Calculations with PBE in VASP gave the density, formation energy and mean nearest-neighbour distance listed here. The table holds 10 crystals of space group R3m. Note on the mass column: it is taken from the formula, not from the calculations.

```
crystal      density (g/cm³)  formation energy (eV/atom)  mean atomic mass (u)  mean nearest-neighbour distance (Å)
MgZn4Se5                4.66                     -0.8089                    68                                 2.49
Mg6HgTe7                4.23                     -0.7708                    89                                 2.82
Mg5Hg3Se4S4             4.59                     -0.8806                    73                                 2.55
MgHg3SeS3               6.19                     -0.4493                   100                                 2.56
AlGaIn3N5               6.02                     -0.2132                    51                                 2.04
GaBP2                   3.68                     -0.1492                    36                                 2.08
ZrSiGeC                 4.49                     -0.0185                    51                                 2.10
MgRuN2                  5.11                     -0.0163                    38                                 1.94
Al3Ga4As4N3             4.63                     -0.2294                    50                                 2.14
SiGe3Sn6                5.12                      0.0976                    96                                 2.68
```

Mean atomic mass and mean nearest-neighbour distance tend to go together. Where the mean atomic mass is higher, the mean nearest-neighbour distance is usually larger too. Compare MgHg3SeS3 with Mg6HgTe7. MgHg3SeS3 has the higher mean atomic mass: 100 u against 89 u. Its mean nearest-neighbour distance is smaller, though: 2.56 Å against 2.82 Å.